**Table of maximum atomic spin moment, substitution energy and change in volume per atom for tungsten-doped crystals that contain oxygen**

Calculated values of maximum atomic spin moment, substitution energy and change in volume per atom are given for 11 tungsten-doped crystals that contain oxygen. All calculations were carried out in VASP at the PBEsol level.

```
crystal,crystal structure,defect,max. spin moment of an atom (μB),substitution energy (eV),change in volume (%)
BaSrCr2O6,Fm-3m,"W-doped, cell of 40 atoms",1.91,-2.322,2.498
LaVO4,P2_1/c,"W-doped, cell of 24 atoms",0.57,2.640,1.273
YNbO4,P2/c,"W-doped, cell of 24 atoms",0.62,3.109,0.142
LuYTa2O8,C2,"W-doped, cell of 24 atoms",0.69,3.595,-0.065
YTaO4,P2/c,"W-doped, cell of 24 atoms",0.68,3.603,-0.093
Ba2TaBiO6,R-3,"W-doped, cell of 40 atoms",0.57,3.526,-0.252
ScTa2AlO8,Imm2,"W-doped, cell of 36 atoms",0.72,3.262,-0.375
LuScTa2O8,P2,"W-doped, cell of 24 atoms",0.66,3.662,-0.646
TaCrO4,Cmmm,"W-doped, cell of 24 atoms",2.74,2.690,-0.669
AgReO4,I4_1/a,"W-doped, cell of 24 atoms",0.15,-0.742,-2.848
LiIO3,P6_3,"W-doped, cell of 30 atoms",0.17,-3.758,-4.276
```

When the crystals are ordered by substitution energy, the values of the maximum atomic spin moment show no clear trend. Of all entries, W-doped LuScTa2O8 has the highest substitution energy, at 3.662 eV, and W-doped LiIO3 the lowest, at −3.758 eV.

The defects are neutral, and their energies are given for atoms exchanged with the pure elements.